Volumes per atom for crystals with the rock-salt structure

Using RPBE+D3(BJ) as implemented in VASP, the volumes per atom were calculated for 12 crystals with the rock-salt structure. The results are shown below. The mean atomic mass in the table is simply derived from the formula of each crystal.

| crystal | volume per atom (Å³) | mean atomic mass (u) |
|---|---|---|
| HfB | 12.3 | 94.7 |
| GaN | 8.9 | 41.9 |
| TaN | 9.7 | 97.5 |
| WC | 9.5 | 97.9 |
| AlN | 7.6 | 20.5 |
| MgO | 8.4 | 20.2 |
| HfC | 11.2 | 95.3 |
| CaO | 12.1 | 28.0 |
| WGe | 14.6 | 128.2 |
| NiO | 9.0 | 37.3 |
| TiC | 8.9 | 29.9 |
| CdO | 12.2 | 64.2 |

Crystals with a higher mean atomic mass mostly have a larger volume per atom as well. Check WC and CdO for yourself. WC has the higher mean atomic mass (97.9 u, against 64.2 u for CdO), yet its volume per atom (9.5 Å³) is smaller than that of CdO (12.2 Å³). The volume per atom ranges from 7.6 Å³ for AlN up to 14.6 Å³ for WGe.